**Table of band gaps for crystals that contain hafnium**

The band gaps of 13 crystals that contain hafnium were calculated with HSEsol, using VASP 6.6.1, and are given in the table. Structures were relaxed beforehand with PBE. Mean atomic mass is not a calculated result. It follows from the formula.

| crystal | mean atomic mass (u) | band gap (eV) |
|---|---|---|
| HfTiPb2O6 (I4/m) | 73.7 | 3.474 |
| HfWO5 (Cc) | 63.2 | 3.436 |
| HfGeO3 (Amm2) | 59.8 | 3.545 |
| HfZn2SnO6 (R3) | 52.4 | 4.163 |
| Hf3Si3N8 (Pm) | 52.3 | 3.338 |
| MgHfO3 (R3c) | 50.2 | 6.720 |
| MgHfO3 (R-3) | 50.2 | 6.651 |
| HfGe5N8 (Pm) | 46.7 | 2.727 |
| HfSiO4 (Cmmm) | 45.1 | 3.391 |
| HfSi2Ge2Sn3O16 (Pmm2) | 41.3 | 3.150 |
| CaSc2HfO6 (P4/mmm) | 40.4 | 2.793 |
| ZrHfSi4Sn2O16 (P-4m2) | 36.5 | 4.173 |
| HfSi3O8 (P2) | 32.6 | 6.401 |

Band gap spans from 2.727 eV for HfGe5N8 to 6.720 eV for MgHfO3 (R3c). Between mean atomic mass and band gap the table shows no evident link. Band gap averages 3.141 eV over the 3 crystals that contain germanium and 4.454 eV over the remaining ones.